The table lists the elastic constant C12 and Young's modulus of 10 crystals that contain titanium, calculated with MACE-MPA-0 in MACE. No calculation enters the mean atomic mass, which is fixed by the chemical formula.

<table>
<tr><th>crystal</th><th>structure</th><th>mean atomic mass (u)</th><th>C12 (GPa)</th><th>Young's modulus (GPa)</th></tr>
<tr><td>YZr2Ti</td><td>P3m1</td><td>80</td><td>61</td><td>70.8</td></tr>
<tr><td>Ba2TiO4</td><td>I4/mmm</td><td>55</td><td>68</td><td>141.5</td></tr>
<tr><td>TiRuO4</td><td>I4_1md</td><td>35</td><td>86</td><td>202.6</td></tr>
<tr><td>Eu2ZrTiO6</td><td>P4/mmm</td><td>54</td><td>92</td><td>232.3</td></tr>
<tr><td>TiCdTeO2</td><td>P4/mmm</td><td>64</td><td>95</td><td>115.0</td></tr>
<tr><td>TiNbMo2</td><td>Heusler</td><td>83</td><td>115</td><td>102.3</td></tr>
<tr><td>TiNi4SiO8</td><td>F-43m</td><td>31</td><td>120</td><td>197.4</td></tr>
<tr><td>TiNi</td><td>CsCl type</td><td>53</td><td>135</td><td>60.9</td></tr>
<tr><td>MgTi4MnO8</td><td>F-43m</td><td>28</td><td>139</td><td>92.5</td></tr>
<tr><td>ScTiO3</td><td>R3c</td><td>28</td><td>148</td><td>171.9</td></tr>
</table>

Crystals with a higher mean atomic mass tend to have a lower elastic constant C12. The trend does not hold for TiNbMo2 and Ba2TiO4. Although the mean atomic mass of TiNbMo2 is higher (83 u compared with 55 u), its elastic constant C12 is higher, at 115 GPa against 68 GPa.

Of the crystals in the table, ScTiO3 has the highest elastic constant C12 (148 GPa) and YZr2Ti the lowest elastic constant C12 (61 GPa). Eu2ZrTiO6 and TiNi have nearly the same mean atomic mass (54 u and 53 u) but clearly different values of the elastic constant C12 (92 GPa and 135 GPa).